# Computed elastic constant C44, bulk modulus, volume per atom and longitudinal speed of sound of crystals with the rock-salt structure

This memo reports elastic constant C44, bulk modulus, volume per atom and longitudinal speed of sound for 10 crystals with the rock-salt structure. All values come from PET-OMAD-S calculations in UPET 0.3.1.

```
crystal	C44 (GPa)	bulk modulus (GPa)	volume per atom (Å³)	longitudinal speed of sound (km/s)
CsCl	4	15	40.868	2.61
SrS	24	51	26.592	5.02
SnS	11	62	23.630	4.25
InP	25	80	20.363	4.69
TaGe	19	145	17.528	4.19
SiGe	22	89	17.270	5.39
SrO	51	88	16.820	5.64
HfB	76	178	13.771	5.30
ZrN	96	240	11.778	7.51
TaN	103	374	10.463	6.11
```

TaN tops the table in elastic constant C44 with 103 GPa. CsCl sits at the bottom with 4 GPa. A higher elastic constant C44 usually goes with a smaller volume per atom in this set. One exception is SrS compared with TaGe. Its elastic constant C44 is higher (24 GPa against 19 GPa), while its volume per atom is larger (26.592 Å³ against 17.528 Å³).